Maximum shift of a host atom and defect formation energy computed for a set of point defects in crystals that contain aluminium

Each of the 12 point defects in crystals that contain aluminium in the table was calculated with PBE in GPAW 26.7.0, and the table gives the resulting maximum shift of a host atom and defect formation energy.

<table>
<tr><th>crystal</th><th>crystal structure</th><th>defect</th><th>max. shift of a host atom (Å)</th><th>defect formation energy (eV)</th></tr>
<tr><td>AlGaH6</td><td>Imma</td><td>H vacancy (next to 2 Ga), cell of 31 atoms</td><td>0.07</td><td>0.582</td></tr>
<tr><td>ScAlCS</td><td>Pmm2</td><td>Al-on-Sc antisite, cell of 32 atoms</td><td>0.13</td><td>0.809</td></tr>
<tr><td>AlBAs2</td><td>P-4m2</td><td>B vacancy, cell of 31 atoms</td><td>0.15</td><td>1.067</td></tr>
<tr><td>Ga3AlAs4</td><td>Cm</td><td>As-on-Ga antisite (site 1 of 3), cell of 32 atoms</td><td>0.15</td><td>1.900</td></tr>
<tr><td>AlCu</td><td>R-3m</td><td>C interstitial, cell of 33 atoms</td><td>0.13</td><td>1.906</td></tr>
<tr><td>AlGa2As3</td><td>P3m1</td><td>Ga-on-As antisite (next to 1 Al and 3 Ga), cell of 54 atoms</td><td>0.10</td><td>2.197</td></tr>
<tr><td>Al2AsP</td><td>P-4m2</td><td>P-on-Al antisite, cell of 32 atoms</td><td>0.10</td><td>2.764</td></tr>
<tr><td>AlB4P5</td><td>Cm</td><td>B vacancy (site 2 of 4), cell of 29 atoms</td><td>0.53</td><td>2.848</td></tr>
<tr><td>Cr4AlCuS8</td><td>F-43m</td><td>S vacancy (next to 3 Cr and 1 Cu), cell of 27 atoms</td><td>0.52</td><td>3.003</td></tr>
<tr><td>Al2PN</td><td>R3m</td><td>N vacancy, cell of 27 atoms</td><td>0.50</td><td>3.239</td></tr>
<tr><td>AlF3</td><td>Cmcm</td><td>Al vacancy (site 2 of 2), cell of 23 atoms</td><td>0.37</td><td>3.389</td></tr>
<tr><td>Al</td><td>fcc</td><td>Al interstitial, cell of 28 atoms</td><td>1.13</td><td>3.985</td></tr>
</table>

Among these crystals, the Al interstitial in Al has the highest defect formation energy, 3.985 eV, and the H vacancy in AlGaH6 has the lowest, 0.582 eV. On the whole, maximum shift of a host atom and defect formation energy rise together in this table: where the maximum shift of a host atom is larger, the defect formation energy is mostly higher too. A departure from this pattern is seen for the B vacancy in AlBAs2 and the P-on-Al antisite in Al2AsP. Their maximum shifts of a host atom are 0.15 Å and 0.10 Å, so the B vacancy in AlBAs2 has the larger maximum shift of a host atom, but the defect formation energies are 1.067 eV and 2.764 eV, so the defect formation energy of the B vacancy in AlBAs2 is lower. The comparison of the B vacancy in AlB4P5 with the Al vacancy in AlF3 also runs against the tendency. The maximum shift of a host atom of the B vacancy in AlB4P5 is larger (0.53 Å versus 0.37 Å), but its defect formation energy is lower (2.848 eV versus 3.389 eV). The mean defect formation energy is 1.560 eV for the 3 crystals that contain gallium and 2.557 eV for all other entries. Each defect is treated as neutral, and its energy is taken for atoms exchanged with the pure elements.